The maximum gap near the Fermi level and maximum atomic spin moment in this table come from HSE06@PBE calculations in GPAW and cover 9 point defects in crystals that contain oxygen. Before these calculations, the structures had been relaxed with PBEsol.

```
crystal    crystal structure                      defect  max. gap near the Fermi level (eV)  max. spin moment of an atom (μB)
NaLiNb2O6                 R3   W-doped, cell of 40 atoms                                4.40                             0.506
LaYO3                   P3m1  Zr-doped, cell of 30 atoms                                4.22                             0.152
Al2GaInO6                 Cm   P-doped, cell of 30 atoms                                1.42                             0.240
Ta2O5                   Pbam  As-doped, cell of 28 atoms                                2.02                             0.308
LiBO2                  I-42d                    12.5% Zn                                7.35                             0.120
Na2GeO3               Cmc2_1  Sb-doped, cell of 36 atoms                                2.58                             0.152
LuTaO4                  C2/c   W-doped, cell of 24 atoms                                3.41                             0.669
RbCdH2I3O                 Cc   N-doped, cell of 32 atoms                                3.00                             0.278
HfWO5                 Pmc2_1                       10% P                                1.95                             0.316
```

I see no clear relation between maximum gap near the Fermi level and maximum atomic spin moment in this table. The largest maximum gap near the Fermi level in the table belongs to LiBO2 with 12.5% Zn (7.35 eV), the smallest to P-doped Al2GaInO6 (1.42 eV).